For each of 8 crystals of space group C2/m that contain oxygen, the degree of spin polarisation near the Fermi level and density of states near the Fermi level were calculated with PBEsol, using SIESTA 5.4.2, and are entered in the table.

```
crystal	degree of spin polarisation (%)	DOS within 0.2 eV of the Fermi level (states/eV per atom)
AlFeAs2O6	60.78	0.306
LiFePd2O4	19.04	0.429
AlFeBi2O6	59.69	0.295
AlRuBi2O6	21.51	0.334
FeRuBi2O6	30.48	0.620
Sc2AlFeO6	63.98	0.260
AlFeSb2O6	62.66	0.299
FeRuSb2O6	27.11	0.686
```

There is a general tendency here for a higher density of states near the Fermi level to go with a lower degree of spin polarisation near the Fermi level. Compare FeRuBi2O6 with AlRuBi2O6: FeRuBi2O6 has the higher density of states near the Fermi level (0.620 states/eV per atom against 0.334 states/eV per atom) but the higher degree of spin polarisation near the Fermi level (30.48 % against 21.51 %).